For 13 crystals of space group Pmc2_1 I give here the shear modulus, mean nearest-neighbour distance and maximum zone-centre phonon frequency without LO shift. The values come from my own calculations with PET-OMAD-S, run in UPET. Mean atomic masses are taken from the formula of each crystal. They are not calculated results.

| crystal | shear modulus (GPa) | mean nearest-neighbour distance (Å) | max. phonon at Γ, no LO shift (cm⁻¹) | mean atomic mass (u) |
|---|---|---|---|---|
| ZnCuS2 | 19 | 2.25 | 330.1 | 48 |
| WSnO5 | 29 | 1.85 | 1011.7 | 55 |
| YNbSi2 | 76 | 2.57 | 396.8 | 59 |
| TaNbN2 | 63 | 2.05 | 618.5 | 75 |
| Pd2SiGe | 53 | 2.46 | 344.3 | 78 |
| LuNbSi2 | 85 | 2.55 | 416.5 | 81 |
| HfNbSi2 | 96 | 2.53 | 419.4 | 82 |
| PdRuGe2 | 76 | 2.46 | 277.9 | 88 |
| WSiGe | 129 | 2.52 | 434.9 | 95 |
| PtIrSi2 | 84 | 2.41 | 438.4 | 111 |
| PdIrGe2 | 58 | 2.47 | 252.0 | 111 |
| TiPt2Si | 63 | 2.49 | 349.9 | 117 |
| TaPt2Si | 69 | 2.52 | 344.4 | 150 |

- Where one crystal has a higher shear modulus than another, its mean nearest-neighbour distance is usually larger too.
- Compare PtIrSi2 and TiPt2Si. Although the shear modulus of PtIrSi2 (84 GPa) is higher than that of TiPt2Si (63 GPa), the mean nearest-neighbour distance of PtIrSi2 (2.41 Å) is smaller than that of TiPt2Si (2.49 Å).
- Likewise, WSiGe runs against the tendency when set beside YNbSi2: its shear modulus is higher (129 GPa against 76 GPa), while its mean nearest-neighbour distance is smaller (2.52 Å against 2.57 Å).